Below are the transverse speed of sound and density of 12 crystals that contain arsenic, all calculated with PET-OMat-S in UPET.

```
crystal	structure	transverse speed of sound (km/s)	density (g/cm³)
ScAlAsP	Pmn2_1	2.74	3.2
Al4SbAs3	P3m1	3.03	3.8
Al2AgAsSe2	I-4m2	2.31	4.4
AlGaSbAs	P3m1	2.64	4.5
Li2TiCoAs2	P-4m2	2.48	4.7
AlIn6Sb2As5	Cm	2.16	5.2
Al4In4AsN7	P3m1	3.24	5.3
Ga2In4Sb3As3	P-4m2	2.08	5.3
PdAs2O6	P-31m	3.26	5.9
TaNb3AsP3	Cm	3.60	7.9
FeRhBiAs	P3m1	1.73	9.8
Hf3As4	I-43d	2.21	10.3
```

In terms of density, the range runs from 3.2 g/cm³ for ScAlAsP up to 10.3 g/cm³ for Hf3As4. As far as this table goes, knowing the transverse speed of sound tells you little about the density. Taking the 6 crystals that contain aluminium, the mean density is 4.4 g/cm³, against 7.3 g/cm³ for the rest.